Mean nearest-neighbour distance and surface energy of films that contain tungsten

Listed below are 8 films that contain tungsten. Their mean nearest-neighbour distance and surface energy were calculated in LAMMPS 22 Jul 2025 with EAM.

| crystal | crystal structure | film | mean nearest-neighbour distance (Å) | surface energy (J/m²) |
|---|---|---|---|---|
| Cu5W(10-10) | P6_322 | 7.7 Å | 2.4907 | 2.1 |
| ReW4(0001) | R-3m | 9.1 Å | 2.6642 | 3.1 |
| W2Mo3(100) | C2/m | 6.5 Å | 2.6755 | 2.5 |
| TaW2Mo2(010) | Fmm2 | 4.5 Å | 2.7054 | 2.3 |
| AgW2(010) | Fmmm | 4.4 Å | 2.7132 | 1.8 |
| W4Mo(010) | Fmmm | 9.0 Å | 2.7178 | 2.5 |
| WMo(010) | Cmmm | 13.5 Å | 2.7196 | 2.4 |
| TaWMo2(110) | Heusler | 6.7 Å | 2.7258 | 2.3 |

No clear link between mean nearest-neighbour distance and surface energy appears here. Mean nearest-neighbour distance hardly separates AgW2(010) and W4Mo(010) (2.7132 Å, 2.7178 Å), but surface energy does (1.8 J/m², 2.5 J/m²).